This data set lists the minimum optical phonon frequency, Young's modulus and density of 9 crystals that contain nitrogen. All values were calculated with GFN1-xTB in tblite.

```
crystal    structure  min. optical phonon at Γ (cm⁻¹)  Young's modulus (GPa)  density (g/cm³)
Al5GaP5N          Cm                               82                  95.43             2.58
Ti4CN3          Pmmm                               94                 291.49             5.44
Ti4CN3          C2/m                              145                 292.86             5.44
Si5PbN8        F-43m                              163                 334.24             5.50
B3SbAs2N2       P3m1                               49                  98.94             5.69
Ti7MoN8         P2/m                              -92                 186.45             6.10
ZrTi6N7         C2/m                              127                 290.15             6.11
Ti3V2CN4        R-3m                              104                 291.75             6.15
HfTi5C2N2         C2                              110                 185.45             6.66
```

In most cases, the entries with a higher Young's modulus are also those with a higher minimum optical phonon frequency. The trend does not hold for Ti4CN3 (Pmmm) and HfTi5C2N2. Although Ti4CN3 (Pmmm) has the higher Young's modulus of the two (291.49 GPa versus 185.45 GPa), its minimum optical phonon frequency of 94 cm⁻¹ is lower than that of HfTi5C2N2 (110 cm⁻¹). The highest Young's modulus in the table belongs to Si5PbN8 (334.24 GPa), and the lowest to Al5GaP5N (95.43 GPa). For Ti7MoN8 and HfTi5C2N2, the Young's modulus is much the same, 186.45 GPa as against 185.45 GPa. The minimum optical phonon frequency is not: -92 cm⁻¹ for Ti7MoN8 and 110 cm⁻¹ for HfTi5C2N2. Of the crystals in the table, 6 contain titanium. Their mean Young's modulus is 256.36 GPa, whereas the others average 176.20 GPa. Where a phonon frequency in the table is negative, it should be read as an imaginary frequency, and the structure is then not stable as it stands.